This brief covers 12 crystals that contain tellurium. Their minimum direct gaps, as listed in the table, were calculated with PBE in FLEUR. The geometries were not optimised in these runs but taken from relaxations performed with PBEsol. The values of mean atomic mass derive from the composition, not from the calculations.

```
crystal             minimum direct gap (eV)  mean atomic mass (u)
Tl3SbTe3 (R3m)                          0.2                159.67
ZnHg2Te3 (C2)                           0.8                141.56
MgPb5Te3Se3 (P3m1)                      1.1                140.00
Cd3PbTe2Se2 (Cm)                        1.3                119.70
RuSbTe (P2_1/c)                         0.8                116.81
TaCu3Te4 (P-43m)                        1.6                110.25
Cd2TeSe (P3m1)                          0.3                107.85
SrAl2Te4 (I422)                         1.5                 93.14
Zn5Te3Se2 (I-4m2)                       1.1                 86.76
MgTe (wurtzite)                         2.5                 75.95
Mg3Te2Se (P3m1)                         1.9                 67.85
Li4TeO5 (P-1)                           3.1                 23.54
```

Of all entries, the minimum direct gap is largest for Li4TeO5, at 3.1 eV, and smallest for Tl3SbTe3, at 0.2 eV. Crystals with a higher mean atomic mass tend to have a smaller minimum direct gap. MgPb5Te3Se3 and Cd2TeSe run against this tendency. The mean atomic mass of MgPb5Te3Se3 is higher (140.00 u against 107.85 u), yet its minimum direct gap is larger (1.1 eV against 0.3 eV).